### Results for crystals that contain hafnium: Young's modulus and elastic constant C44

We calculate Young's modulus and elastic constant C44 for 10 crystals that contain hafnium with PET-OMat-S, running UPET 0.3.1, and list the results below.

```
crystal       structure  Young's modulus (GPa)  C44 (GPa)
Hf4TiNbN6          P3m1                  348.9        174
HfAl3Co4          Im-3m                  174.5        104
Hf2Nb3N5           R-3m                  262.9        165
HfTaNb2N4         P-6m2                  415.6        150
HfSiO4            F-43m                   61.0         28
Hf3N4             I-43d                   84.6         48
Hf3TiNb2N6        P-3m1                  332.8        176
ZrHfAlPt          F-43m                   15.7          3
Ba2Zr2Hf3O12        R-3                  159.2         55
Hf6FeTeS            P-6                  139.1         71
```

Among these crystals, HfTaNb2N4 shows the highest Young's modulus (415.6 GPa), while ZrHfAlPt shows the lowest (15.7 GPa). We see a general tendency for a higher Young's modulus to go with a higher elastic constant C44. Compare HfTaNb2N4 with Hf3TiNb2N6: the Young's modulus of HfTaNb2N4 is higher (415.6 GPa against 332.8 GPa), and still its elastic constant C44 is lower, at 150 GPa against 176 GPa. The 4 crystals that contain niobium have a mean Young's modulus of 340.1 GPa. The others average 105.7 GPa.